Using PBEsol in the unnamed code, we obtain the defect formation energy, maximum shift of a host atom and density of states near the Fermi level of 8 point defects in crystals that contain silicon. The table below lists the results.

| crystal | crystal structure | defect | defect formation energy (eV) | max. shift of a host atom (Å) | DOS within 0.4 eV of the Fermi level (states/eV per atom) |
|---|---|---|---|---|---|
| Si2Ge3C | P3m1 | Ge-on-C antisite, cell of 54 atoms | -2.3 | 0.313 | 0.14 |
| Si3Ge3SnC | Pmm2 | C vacancy, cell of 31 atoms | -0.2 | 0.721 | 0.26 |
| WMoSi2Ge2 | Amm2 | Ge-on-Si antisite (next to 3 Ge, 3 Mo, 2 Si and 2 W), cell of 36 atoms | 0.6 | 0.030 | 0.19 |
| VSiC2 | P3m1 | C vacancy (site 1 of 6), cell of 47 atoms | 0.9 | 0.210 | 0.39 |
| BaPtSi3 | I4mm | Si vacancy (5-fold site), cell of 24 atoms | 1.6 | 0.337 | 0.33 |
| Ti3NbSi3Ge | Pm | Si vacancy (site 2 of 3), cell of 31 atoms | 2.4 | 0.109 | 0.67 |
| ThOsSi3 | I4mm | Os vacancy, cell of 24 atoms | 2.7 | 0.220 | 0.42 |
| UOs2Si2 | I4/mmm | Si vacancy, cell of 29 atoms | 3.9 | 0.504 | 1.22 |

- In most cases, a crystal with a higher defect formation energy also has a higher density of states near the Fermi level.
- The tendency does not hold for the Ge-on-Si antisite in WMoSi2Ge2 and the C vacancy in Si3Ge3SnC. With 0.6 eV against -0.2 eV, the Ge-on-Si antisite in WMoSi2Ge2 has the higher defect formation energy, yet its density of states near the Fermi level is lower: 0.19 states/eV per atom against 0.26 states/eV per atom.
- The defect formation energy is highest for the Si vacancy in UOs2Si2, at 3.9 eV, and lowest for the Ge-on-C antisite in Si2Ge3C, at -2.3 eV.

Only neutral defects appear, and the reference for exchanged atoms is the pure elements.